For 9 point defects in crystals that contain oxygen, the following table gives the maximum atomic spin moment and density of states near the Fermi level as calculated with PBEsol in VASP 6.6.1.

\begin{tabular}{lrrrr}
\hline
crystal & crystal structure & defect & max. spin moment of an atom (μB) & DOS within 0.4 eV of the Fermi level (states/eV per atom) \\
\hline
Mg3MnZn2O6 & P3m1 & Mg vacancy (site 1 of 3), cell of 35 atoms & 3.93 & 0.117 \\
Hf2NbVO8 & Cmm2 & Nb-on-Hf antisite (site 1 of 2), cell of 24 atoms & 1.90 & 0.347 \\
CrO2 & P4\_2/mnm & V-doped, cell of 24 atoms & 2.15 & 0.361 \\
SrNiO2 & Cmcm & 25\% Fe & 2.60 & 0.378 \\
NbVO4 & P-42\_1m & H interstitial, cell of 25 atoms & 1.79 & 0.393 \\
VMnO4 & Cmmm & Mn-on-V antisite, cell of 24 atoms & 2.61 & 0.415 \\
HfVO4 & Cmmm & Ti-doped, cell of 24 atoms & 1.02 & 0.428 \\
VO2 & rutile & 6.25\% F & 1.20 & 0.501 \\
La2CoCuO6 & R-3 & La-on-Co antisite, cell of 40 atoms & 0.86 & 0.514 \\
\hline
\end{tabular}

Looking down the maximum atomic spin moment column, the largest value belongs to the Mg vacancy in Mg3MnZn2O6 (3.93 μB) and the smallest to the La-on-Co antisite in La2CoCuO6 (0.86 μB). On the whole, crystals with a higher density of states near the Fermi level have a smaller maximum atomic spin moment, though not every pair follows this. The Mn-on-V antisite in VMnO4 goes against this: its density of states near the Fermi level is higher than that of the Nb-on-Hf antisite in Hf2NbVO8 (0.415 states/eV per atom against 0.347 states/eV per atom), yet its maximum atomic spin moment is larger (2.61 μB against 1.90 μB).